Results for crystals that contain hafnium: mean nearest-neighbour distance and band gap

This table gives calculated values, not measured ones: the mean nearest-neighbour distance and band gap of 17 crystals that contain hafnium, obtained with vdW-DF3-opt2 in Quantum ESPRESSO 7.5. The mean atomic mass column derives from the formula of each crystal, not from the calculations.

```
crystal,structure,mean nearest-neighbour distance (Å),mean atomic mass (u),band gap (eV)
HfTe2,CdI2 type,2.879,145,0.0
HfTi3Ge2,I4mm,2.672,78,0.0
HfSe2,P2_1/c,2.670,112,0.5
ZrHfTa2Si2,Fmm2,2.662,115,0.0
Hf2TeSe2S,P3m1,2.660,112,0.0
HfMoSi,Fmmm,2.612,101,0.0
ZrHfS4,P-3m1,2.555,66,0.7
HfS2,CdI2 type,2.544,81,0.9
Ba3Zr2HfO9,P-3m1,2.269,61,3.3
Hf4CN3,Cmmm,2.261,96,0.0
HfO2,P2_1/c,2.079,70,4.0
ZrHfO4,P-4m2,2.072,56,4.3
HfO2,Pca2_1,2.066,70,4.4
ZrHfO4,Pc,2.064,56,3.9
Li2HfF6,P-31m,2.013,34,7.6
HfSiC2,Pmc2_1,1.953,58,0.3
HfSi5N8,I-4,1.765,31,3.4
```

Among the 5 crystals that contain oxygen, the mean band gap is 4.0 eV, against 1.1 eV for all other entries. Crystals with a larger band gap mostly have a lower mean atomic mass. HfSe2 departs from this tendency: its band gap is larger than that of HfTi3Ge2 (0.5 eV against 0.0 eV), yet its mean atomic mass is higher (112 u against 78 u). A further exception is HfO2 (Pca2_1). Compared with HfSi5N8, it shows a larger band gap (4.4 eV versus 3.4 eV) but a mean atomic mass that is higher (70 u versus 31 u).